### Minimum direct gap, formation energy and effective hole mass of crystals that contain aluminium

The minimum direct gap, formation energy and effective hole mass of 13 crystals that contain aluminium fill the table below. None of these numbers is measured. GPAW 26.7.0 computes them all with LDA.

```
crystal     structure  minimum direct gap (eV)  formation energy (eV/atom)  hole mass (mₑ)
Al3InO6            R3                      4.0                      -2.975            1.97
TaAlSn2O6      P4/mmm                      1.0                      -2.464            0.32
TaAlGe2O6       Fm-3m                      2.0                      -2.261            0.41
LiAlBr4          Cmmm                      2.3                      -1.516            0.97
Al4SeS3          P3m1                      2.2                      -0.884            0.51
Al2Cu2Se3S         C2                      1.2                      -0.698            0.37
Al3CuAs2S2      P-4m2                      1.2                      -0.669            0.42
Al3As2P         I-4m2                      1.7                      -0.510            0.27
AlGa3P4         P-43m                      1.5                      -0.442            0.24
Al2GaAs3         P3m1                      1.1                      -0.415            0.17
AlGa4As5           Cm                      0.7                      -0.344            0.11
Al2SbAs         P-4m2                      0.7                      -0.282            0.19
AlBP2           P-4m2                      0.6                      -0.267            0.32
```

The table shows an opposing tendency: a higher formation energy usually goes with a smaller effective hole mass. With a formation energy of -0.669 eV/atom, Al3CuAs2S2 outranks TaAlSn2O6 at -2.464 eV/atom. Its effective hole mass, however, comes out larger: 0.42 mₑ for Al3CuAs2S2 against 0.32 mₑ for TaAlSn2O6.